### Crystals that contain bismuth: calculated mean nearest-neighbour distance, formation energy, minimum optical phonon frequency and maximum zone-centre phonon frequency without LO shift

The following table summarises the mean nearest-neighbour distance, formation energy, minimum optical phonon frequency and maximum zone-centre phonon frequency without LO shift obtained so far for 9 crystals that contain bismuth. Every value comes from a calculation with SevenNet-0+D3(BJ), run in SevenNet.

```
crystal,structure,mean nearest-neighbour distance (Å),formation energy (eV/atom),min. optical phonon at Γ (cm⁻¹),"max. phonon at Γ, no LO shift (cm⁻¹)"
InCdBiTe,R3m,2.8550,-0.1313,29,149
Bi3SbS6,R3m,2.7557,-0.4407,16,262
LaBiI2O2,P4mm,2.7140,-2.1183,51,422
LaAl2BiO6,R32,2.0115,-2.8330,-95,738
BiSb3Te3Se3,R3m,2.9498,-0.2603,15,171
BiSbTeSe2,R-3m,2.8977,-0.2890,17,174
CsLiBi2O6,R32,2.2269,-1.0868,-211,578
PrBiS2Cl2,P4mm,2.7465,-1.5361,-90,310
TaPb2BiO6,Amm2,2.0713,-1.7658,41,784
```

The largest mean nearest-neighbour distance in the table belongs to BiSb3Te3Se3 (2.9498 Å), and the smallest to LaAl2BiO6 (2.0115 Å). On the whole, crystals with a larger mean nearest-neighbour distance tend to have a lower maximum zone-centre phonon frequency without LO shift, although the trend is not without exceptions. This tendency does not hold everywhere. BiSb3Te3Se3 has a larger mean nearest-neighbour distance than InCdBiTe (2.9498 Å against 2.8550 Å), yet its maximum zone-centre phonon frequency without LO shift of 171 cm⁻¹ is higher than the 149 cm⁻¹ of InCdBiTe.

This table reports the computed phonon frequencies, with imaginary frequencies given as negative numbers. Any such value indicates that the structure is not stable in its present form.